Table of density of states near the Fermi level and distance to the site's neighbours for calcium-doped crystals

The following table gives density of states near the Fermi level and distance to the site's neighbours for 10 calcium-doped crystals, as calculated by the unnamed code at the HSE06 level.

\begin{tabular}{lrrrr}
\hline
crystal & crystal structure & defect & DOS within 0.4 eV of the Fermi level (states/eV per atom) & mean distance to neighbours (Å) \\
\hline
Pd & fcc & Ca-doped, cell of 27 atoms & 1.21 & 2.8001 \\
Au5Sn & R32 & Ca-doped, cell of 24 atoms & 0.24 & 3.0067 \\
K2AuBr4 & P4/mmm & Ca-doped, cell of 28 atoms & 0.25 & 3.1165 \\
TaC & rock salt & Ca-doped, cell of 54 atoms & 0.23 & 2.3127 \\
IrO2 & P4\_2/mnm & Ca-doped, cell of 24 atoms & 0.33 & 2.1553 \\
WSi2 & I4/mmm & Ca-doped, cell of 27 atoms & 0.15 & 2.7155 \\
Sr6TaO8 & Fm-3m & Ca-doped, cell of 30 atoms & 0.19 & 2.4733 \\
YB4 & P4/mbm & Ca-doped, cell of 40 atoms & 0.10 & 2.8187 \\
Mg3Sc2Ru & P4/mmm & Ca-doped, cell of 54 atoms & 0.34 & 3.2708 \\
SrPt2Si & P6\_222 & Ca-doped, cell of 36 atoms & 0.30 & 3.4967 \\
\hline
\end{tabular}

Distance to the site's neighbours: maximum 3.4967 Å for Ca-doped SrPt2Si, minimum 2.1553 Å for Ca-doped IrO2. Across the listed crystals, distance to the site's neighbours and density of states near the Fermi level vary without a clear connection. For Ca-doped Pd and Ca-doped YB4, distance to the site's neighbours is nearly the same, 2.8001 Å and 2.8187 Å. Density of states near the Fermi level, at 1.21 states/eV per atom and 0.10 states/eV per atom, is clearly different.